# Table of band gaps for crystals of two elements

The table lists band gaps for 12 crystals of two elements, calculated with HSE06 in VASP. Structures: relaxed with PBE prior to the calculations reported here. The mean atomic mass follows directly from the formula of each crystal and is not a result of the calculations.

<table>
<tr><th>crystal</th><th>mean atomic mass (u)</th><th>band gap (eV)</th></tr>
<tr><td>AgBr (rock salt)</td><td>93.9</td><td>2.04</td></tr>
<tr><td>ZnSe (wurtzite)</td><td>72.2</td><td>2.32</td></tr>
<tr><td>NbN (NiAs type)</td><td>53.5</td><td>0.00</td></tr>
<tr><td>AlAs (wurtzite)</td><td>51.0</td><td>2.44</td></tr>
<tr><td>GaP (rock salt)</td><td>50.3</td><td>0.00</td></tr>
<tr><td>GaP (I-4m2)</td><td>50.3</td><td>0.00</td></tr>
<tr><td>Y2O3 (R-3c)</td><td>45.2</td><td>6.03</td></tr>
<tr><td>Nb2O5 (C2/c)</td><td>38.0</td><td>3.97</td></tr>
<tr><td>Si5Ge (Imm2)</td><td>35.5</td><td>1.18</td></tr>
<tr><td>CaO (rock salt)</td><td>28.0</td><td>5.32</td></tr>
<tr><td>BP (zinc blende)</td><td>20.9</td><td>2.00</td></tr>
<tr><td>BP (rock salt)</td><td>20.9</td><td>0.00</td></tr>
</table>

No clear relation between band gap and mean atomic mass is seen in this table. For the 3 entries that contain oxygen, the mean band gap is 5.11 eV, compared with 1.11 eV for all other entries.